**Calculated minimum direct gap, formation energy and volume per atom of crystals of space group I-42d**

Calculated values of minimum direct gap, formation energy and volume per atom are given below for 11 crystals of space group I-42d. All calculations were performed with PBEsol in VASP.

\begin{tabular}{lrrr}
\hline
crystal & minimum direct gap (eV) & formation energy (eV/atom) & volume per atom (Å³) \\
\hline
ZnBeS2 & 2.981 & -0.947 & 16.501 \\
MgSnP2 & 1.267 & -0.293 & 24.809 \\
Al2CS & 1.556 & -0.573 & 15.186 \\
SnSe2 & 0.970 & -0.264 & 30.129 \\
BeSnO2 & 0.796 & -1.707 & 11.314 \\
Zr2SiN4 & 1.439 & -1.457 & 12.467 \\
CaSiN2 & 4.162 & -1.388 & 11.919 \\
SrGeH2O4 & 4.291 & -1.961 & 11.242 \\
SiO2 & 5.779 & -2.886 & 15.330 \\
ZnBeSe2 & 2.507 & -0.725 & 19.471 \\
ZnBeO2 & 2.713 & -2.130 & 8.999 \\
\hline
\end{tabular}

At the top of the range in volume per atom stands SnSe2 with 30.129 Å³. At the bottom stands ZnBeO2 with 8.999 Å³. In general, the volume per atom is larger where the formation energy is higher. Not all crystals follow this pattern. For BeSnO2, the formation energy is −1.707 eV/atom and thus higher than the −2.886 eV/atom of SiO2, while the volume per atom of BeSnO2 (11.314 Å³) is smaller than that of SiO2 (15.330 Å³). Among the listed crystals, 3 contain tin. Their mean volume per atom is 22.084 Å³, compared with 13.889 Å³ for the rest. The volume per atom increases steadily down the group in the series ZnBeO2 8.999 Å³, ZnBeS2 16.501 Å³, ZnBeSe2 19.471 Å³, in which only one element is varied.